Crystals of space group P-4m2: minimum direct gaps

For this report I calculated the minimum direct gaps of 13 crystals of space group P-4m2, using G0W0@PBE in VASP, and the results are gathered in the table below. Before these calculations, the structures were relaxed using a different method, PBE. The column for mean atomic mass follows from the formula alone and did not need any calculation.

| crystal | minimum direct gap (eV) | mean atomic mass (u) |
|---|---|---|
| NbAlO4 | 3.451 | 31 |
| TaAlO4 | 4.417 | 45 |
| Cd2TeS | 0.976 | 96 |
| AlBAs2 | 1.379 | 47 |
| ScInN2 | 2.558 | 47 |
| Y2AlInN4 | 1.493 | 47 |
| MgZnO2 | 3.588 | 30 |
| Sc2AlInN4 | 2.558 | 36 |
| Zr2HfTiO8 | 3.834 | 45 |
| ZnCdSe2 | 1.389 | 84 |
| Zr3HfS8 | 1.504 | 59 |
| HfSn3O8 | 2.206 | 55 |
| SiC3 | 2.782 | 16 |

TaAlO4 comes out with the largest minimum direct gap in the table, 4.417 eV, whilst Cd2TeS has the smallest minimum direct gap, 0.976 eV. The data suggest that the minimum direct gap tends to decrease as the mean atomic mass increases, even if not every crystal follows this.

TaAlO4 goes against this. Its mean atomic mass is higher than that of SiC3 (45 u against 16 u), yet its minimum direct gap is larger (4.417 eV against 2.782 eV). For the 5 crystals that contain oxygen, the average minimum direct gap comes to 3.499 eV, against 1.830 eV for the remaining crystals.